Here we give the formation energies for 16 crystals of space group P3m1 that contain carbon. These are calculated values, obtained with PBE in VASP 6.6.1. Mean atomic masses were not computed in this study but derived from the formulas.

```
crystal,formation energy (eV/atom),mean atomic mass (u)
Si5Ge3C4,0.74,34
Al2CuGeC,0.25,40
Si20SnC3,0.22,30
MgAl2GeC,0.15,33
CrFeCN,0.06,33
NbSi5C6,-0.13,25
Nb2PC,-0.13,57
Si7GeC8,-0.18,23
VMnAlC,-0.37,36
Nb2CN,-0.39,53
HfV2SiC2,-0.51,55
HfTa2SiC2,-0.60,99
HfNb2SiC2,-0.62,69
HfNb3Al2C2,-0.63,67
TaNb2CN2,-0.89,68
Hf2TiC2N,-1.24,74
```

The highest formation energy in the table, 0.74 eV/atom, is found for Si5Ge3C4. At the other end, Hf2TiC2N has the lowest formation energy, -1.24 eV/atom. Crystals with a higher formation energy tend to have a lower mean atomic mass, though not without exceptions. The rule does not hold for every pair. Although Al2CuGeC has the higher formation energy (0.25 eV/atom, compared with -0.18 eV/atom for Si7GeC8), its mean atomic mass of 40 u is higher than the 23 u of Si7GeC8. In HfV2SiC2 -0.51 eV/atom, HfNb2SiC2 -0.62 eV/atom, HfTa2SiC2 -0.60 eV/atom, only one element changes down a group, yet the formation energy neither rises nor falls throughout.